Results for crystals of space group I-42m that contain phosphorus: band gaps

This table gives the band gaps of 8 crystals of space group I-42m that contain phosphorus. The values are results of calculations with PBE in GPAW. The structures used here come from an earlier relaxation with PBEsol. The column for mean atomic mass is taken from the formula alone, not from the calculations.

```
crystal,band gap (eV),mean atomic mass (u)
Ga4Bi2SbP,0.0,106
NiPb3P4,0.0,101
Al4Ga4Sb6PN,0.0,73
Mn6Ga2Fe6AsP,0.0,57
Ga3InP4,1.5,56
KAg2PS4,1.3,52
AlGa3P4,1.6,45
NiSi3P4,0.3,33
```

An inverse trend is visible. Crystals with a larger band gap mostly show a lower mean atomic mass. Not every pair follows this. Ga3InP4 has a band gap of 1.5 eV, and NiSi3P4 one of 0.3 eV. The mean atomic mass of Ga3InP4 is higher, however, at 56 u compared with 33 u.

Calculated with PBE, band gaps are usually too small relative to measurement.